The calculations used Stillinger-Weber in LAMMPS and cover 6 crystals of space group R3m. For each, the table gives the elastic constant C12, elastic constant C11 and Poisson's ratio.

| crystal | C12 (GPa) | C11 (GPa) | Poisson's ratio |
|---|---|---|---|
| Zn5Te2Se2S | 72.6 | 155 | 0.321 |
| Zn5Te3Se2 | 57.9 | 123 | 0.319 |
| ZnSe | 45.3 | 100 | 0.311 |
| Zn2Cd3Te5 | 35.4 | 82 | 0.313 |
| Cd4HgSe2S3 | 35.2 | 106 | 0.258 |
| Cd3HgTe3S | 31.8 | 77 | 0.302 |

Across the table, the Poisson's ratio spans from 0.258 for Cd4HgSe2S3 up to 0.321 for Zn5Te2Se2S. A higher Poisson's ratio generally goes with a higher elastic constant C12, although not in every case.

Zn2Cd3Te5 and ZnSe run against this tendency. Zn2Cd3Te5 has the higher Poisson's ratio of the two (0.313 against 0.311), yet its elastic constant C12 is lower (35.4 GPa against 45.3 GPa). The 3 crystals that contain cadmium have a mean Poisson's ratio of 0.291, compared with 0.317 for the others.